We calculate density and volume per atom for 6 crystals of the CdI2 type with BLYP+D3, running VASP, and list the results below. The column of mean atomic mass comes from the chemical formula alone.

| crystal | mean atomic mass (u) | density (g/cm³) | volume per atom (Å³) |
|---|---|---|---|
| PtS2 | 86.4 | 8.12 | 17.7 |
| VS2 | 38.4 | 3.50 | 18.2 |
| TaS2 | 81.7 | 6.76 | 20.1 |
| TaSe2 | 113.0 | 8.09 | 23.2 |
| SnS2 | 60.9 | 4.20 | 24.1 |
| FeI2 | 103.2 | 5.19 | 33.0 |

For the density, PtS2 leads the table with 8.12 g/cm³, and VS2 comes last with 3.50 g/cm³. The mean atomic mass and the density tend to rise together here: a higher mean atomic mass usually comes with a higher density. Not every pair follows the pattern. For TaSe2 and PtS2, the mean atomic masses are 113.0 u and 86.4 u, so TaSe2 has the higher mean atomic mass, yet the densities are 8.09 g/cm³ and 8.12 g/cm³, and the density of TaSe2 is the lower one. A crystal's density equals its mean atomic mass divided by its volume per atom. Taking the mass in u and the volume in Å³, a factor of 1.6605 yields the density in g/cm³.